**Debye temperature, elastic constant C12 and band gap of crystals of three elements**

The Debye temperature, elastic constant C12 and band gap tabulated here were calculated for 10 crystals of three elements. The calculations used PBE and were run in VASP.

```json
[
  {"crystal": "ZrWC2", "structure": "P-6m2", "elastic Debye temperature (K)": 546.7, "C12 (GPa)": 182.33, "band gap (eV)": 0.000},
  {"crystal": "Co3PbC", "structure": "Pm-3m", "elastic Debye temperature (K)": 380.7, "C12 (GPa)": 121.03, "band gap (eV)": 0.000},
  {"crystal": "BaNb2O6", "structure": "P-31m", "elastic Debye temperature (K)": 350.2, "C12 (GPa)": 109.70, "band gap (eV)": 3.412},
  {"crystal": "CaAs2O6", "structure": "P-31m", "elastic Debye temperature (K)": 549.4, "C12 (GPa)": 109.62, "band gap (eV)": 3.288},
  {"crystal": "Sc3GaN4", "structure": "P4/mmm", "elastic Debye temperature (K)": 791.1, "C12 (GPa)": 61.79, "band gap (eV)": 0.264},
  {"crystal": "SrAgN", "structure": "P4_2/mmc", "elastic Debye temperature (K)": 297.1, "C12 (GPa)": 41.70, "band gap (eV)": 0.000},
  {"crystal": "ZrSiTe", "structure": "P4/nmm", "elastic Debye temperature (K)": 275.5, "C12 (GPa)": 32.52, "band gap (eV)": 0.000},
  {"crystal": "Cd3TeS2", "structure": "I-4m2", "elastic Debye temperature (K)": 189.4, "C12 (GPa)": 27.48, "band gap (eV)": 0.498},
  {"crystal": "Zn3TeS2", "structure": "I-4m2", "elastic Debye temperature (K)": 284.5, "C12 (GPa)": 25.83, "band gap (eV)": 1.066},
  {"crystal": "CsRbH2", "structure": "R-3m", "elastic Debye temperature (K)": 166.9, "C12 (GPa)": 5.10, "band gap (eV)": 2.512}
]
```

The Debye temperature and the elastic constant C12 broadly rise together: entries whose Debye temperature is higher mostly have an elastic constant C12 that is higher too. An exception is Sc3GaN4 compared with Co3PbC: although the Debye temperature of Sc3GaN4 is higher (791.1 K against 380.7 K), its elastic constant C12 is lower (61.79 GPa against 121.03 GPa). The elastic constants C12 of ZrWC2 and CaAs2O6, at 182.33 GPa and 109.62 GPa, are well apart, even though their Debye temperatures are nearly equal at 546.7 K and 549.4 K. Among the crystals that contain tellurium, 3 in all, the mean elastic constant C12 comes to 28.61 GPa, whereas the other entries give a mean of 90.18 GPa.